The longitudinal speed of sound, minimum optical phonon frequency and effective electron mass of 13 crystals of three elements were calculated with PBE, using Quantum ESPRESSO, and are given in the table.

\begin{tabular}{lrrr}
\hline
crystal & longitudinal speed of sound (km/s) & min. optical phonon at Γ (cm⁻¹) & electron mass (mₑ) \\
\hline
TiNiSi (half-Heusler) & 7.389 & 293.02 & 0.9 \\
AgBF4 (Cmcm) & 3.015 & 22.64 & 0.7 \\
CsRbH2 (P4/mmm) & 2.594 & 44.48 & 0.5 \\
TaNbN2 (Imm2) & 7.528 & 189.41 & 0.5 \\
AlGa2P3 (P3m1) & 6.491 & 74.34 & 0.4 \\
VCoSi (half-Heusler) & 7.619 & 294.81 & 0.4 \\
Sc2AlN3 (P-3m1) & 9.824 & 176.83 & 0.3 \\
Al4As3P (P-43m) & 6.185 & 99.85 & 0.3 \\
ScInN2 (P-4m2) & 6.098 & 159.94 & 0.3 \\
AlBAs2 (P-4m2) & 6.378 & 123.36 & 0.2 \\
Mg3Te2Se (P3m1) & 3.931 & 35.04 & 0.2 \\
AlInP2 (P-4m2) & 5.828 & 102.26 & 0.2 \\
ScInN2 (P4/mmm) & 7.182 & 144.81 & 0.1 \\
\hline
\end{tabular}

Crystals with a higher minimum optical phonon frequency mostly have a higher longitudinal speed of sound, with some exceptions. Compare ScInN2 (P-4m2) and AlGa2P3. ScInN2 (P-4m2) has a higher minimum optical phonon frequency (159.94 cm⁻¹ vs 74.34 cm⁻¹), but its longitudinal speed of sound is lower: 6.098 km/s vs 6.491 km/s. The 4 crystals that contain nitrogen have a mean longitudinal speed of sound of 7.658 km/s, the rest 5.492 km/s. The longitudinal speed of sound of Sc2AlN3, 9.824 km/s, is the highest in the table. That of CsRbH2, 2.594 km/s, is the lowest.